# Calculation of electron affinity, surface energy, ionisation energy and band gap for films that contain sodium

The table lists the electron affinity, surface energy, ionisation energy and band gap of 12 films that contain sodium, as calculated with PBEsol in VASP 6.6.1.

\begin{tabular}{lrrrrrr}
\hline
crystal & crystal structure & film & electron affinity (eV) & surface energy (J/m²) & ionisation energy (eV) & band gap (eV) \\
\hline
NaTaN2(11-20) & R-3m & 4.7 Å & 3.21 & 2.212 & 3.64 & 0.44 \\
NaSi2N3(110) & Cmc2\_1 & 14.3 Å & 1.29 & 1.507 & 4.46 & 3.17 \\
NaBiS2(11-20) & R-3m & 6.0 Å & 4.01 & 0.698 & 4.51 & 0.50 \\
NaZnP(100) & P4/nmm & 10.0 Å & 3.21 & 0.617 & 3.80 & 0.59 \\
NaSbTeSe(11-20) & R3m & 6.3 Å & 4.00 & 0.493 & 4.62 & 0.62 \\
RbNaLi2O2(100) & Pmn2\_1 & 3.4 Å & 1.29 & 0.445 & 2.89 & 1.60 \\
NaS(11-20) & P6\_3/mmc & 11.1 Å & 2.89 & 0.431 & 4.10 & 1.21 \\
NaSbTe2(11-20) & R-3m & 10.9 Å & 4.02 & 0.419 & 4.55 & 0.53 \\
NaLiV2O6(001) & C2/c & 5.4 Å & 3.97 & 0.386 & 7.13 & 3.16 \\
Na2Zn2S3(010) & P2\_1/c & 3.5 Å & 2.18 & 0.375 & 4.77 & 2.59 \\
NaSb(001) & P2\_1/c & 5.5 Å & 2.48 & 0.231 & 3.67 & 1.18 \\
NaN3(100) & C2/m & 8.9 Å & 1.48 & 0.154 & 5.56 & 4.08 \\
\hline
\end{tabular}

Where the band gap is larger, the electron affinity is mostly smaller. This tendency is not followed by NaLiV2O6(001) and NaSb(001). Although NaLiV2O6(001) has the larger band gap (3.16 eV, compared with 1.18 eV for NaSb(001)), its electron affinity of 3.97 eV is larger than the 2.48 eV of NaSb(001). A deviation of the same kind is observed for NaSbTeSe(11-20) relative to NaTaN2(11-20). The band gap of NaSbTeSe(11-20) is larger, at 0.62 eV against 0.44 eV, but a larger electron affinity is obtained for it (4.00 eV against 3.21 eV).